### Computed mean nearest-neighbour distance and surface energy across films with (110) faces

Here you will find 16 films with (110) faces with their mean nearest-neighbour distance and surface energy, each value calculated using EAM as implemented in LAMMPS.

```
crystal       crystal structure    film  mean nearest-neighbour distance (Å)  surface energy (J/m²)
TiW6(110)                  C2/m  13.0 Å                                 2.71                  2.656
TaW(110)              CsCl type   9.2 Å                                 2.76                  2.208
FeW3(110)                 Fm-3m   8.7 Å                                 2.63                  2.476
Pd(110)                     fcc  12.5 Å                                 2.67                  1.478
FeNi5(110)                 Pmmm   6.0 Å                                 2.45                  1.627
NiAu(110)                P4/mmm   6.3 Å                                 2.60                  1.305
ZrAlCu2(110)            Heusler   6.6 Å                                 2.68                  1.658
TiTa3(110)                Fm-3m   9.3 Å                                 2.80                  1.809
CoNi2Cu(110)               P4mm   3.5 Å                                 2.49                  1.871
CoPt(110)                P4/mmm   5.6 Å                                 2.57                  2.544
WMo2(110)                I4/mmm  11.1 Å                                 2.71                  2.324
CoCu3(110)                Fm-3m   4.1 Å                                 2.45                  1.580
CuAu(110)                P4/mmm   6.1 Å                                 2.63                  1.407
Ta(110)                     bcc  18.5 Å                                 2.85                  1.757
Co2CuPt(110)               Pmmm   8.4 Å                                 2.52                  2.220
TiAg2Au(110)             P4/mmm   9.5 Å                                 2.81                  0.833
```

The surface energy does not appear to depend in any clear way on the mean nearest-neighbour distance for these crystals. With a mean nearest-neighbour distance of 2.80 Å, TiTa3(110) is close to TiAg2Au(110) at 2.81 Å. Their surface energies are not close, though, at 1.809 J/m² and 0.833 J/m².